Films with (010) faces: mean nearest-neighbour distance and surface energy

This table collects mean nearest-neighbour distance and surface energy for 16 films with (010) faces, each calculated with PET-OMat-S in UPET 0.3.1.

| crystal | crystal structure | film | mean nearest-neighbour distance (Å) | surface energy (J/m²) |
|---|---|---|---|---|
| Nb2CN(010) | C2/m | 6.3 Å | 2.1207 | 2.4 |
| WMo2(010) | Fmmm | 8.9 Å | 2.6636 | 2.9 |
| Fe3CoNiPd(010) | Amm2 | 3.6 Å | 2.4227 | 2.1 |
| Sn2Pb3S5(010) | C2/m | 11.7 Å | 2.6838 | 0.1 |
| AlIn2SbAs2(010) | Imm2 | 6.4 Å | 2.6412 | 0.5 |
| FeTe2(010) | Pnnm | 15.4 Å | 2.5259 | 0.7 |
| TiAl(010) | C2/m | 10.2 Å | 2.6862 | 1.8 |
| Cu2GeS3(010) | Imm2 | 5.5 Å | 2.2279 | 0.3 |
| TiSi2(010) | Fddd | 4.1 Å | 2.4878 | 1.9 |
| TlSn2SbO6(010) | Amm2 | 8.6 Å | 2.0658 | 0.4 |
| TiMoSi2(010) | P2_1/m | 7.9 Å | 2.4515 | 1.9 |
| NbW2Mo2(010) | Fmm2 | 9.0 Å | 2.6972 | 2.8 |
| ZrTe(010) | Pnma | 9.3 Å | 2.8384 | 0.9 |
| Al3AsP2(010) | Imm2 | 11.8 Å | 2.3748 | 0.9 |
| ScAlN2(010) | Cm | 10.2 Å | 1.9111 | 1.6 |
| NiAs2(010) | Pnnm | 8.6 Å | 2.3344 | 0.9 |

At the top of the range in mean nearest-neighbour distance stands ZrTe(010) with 2.8384 Å. At the bottom stands ScAlN2(010) with 1.9111 Å. Across these crystals, knowing the surface energy says little about the mean nearest-neighbour distance.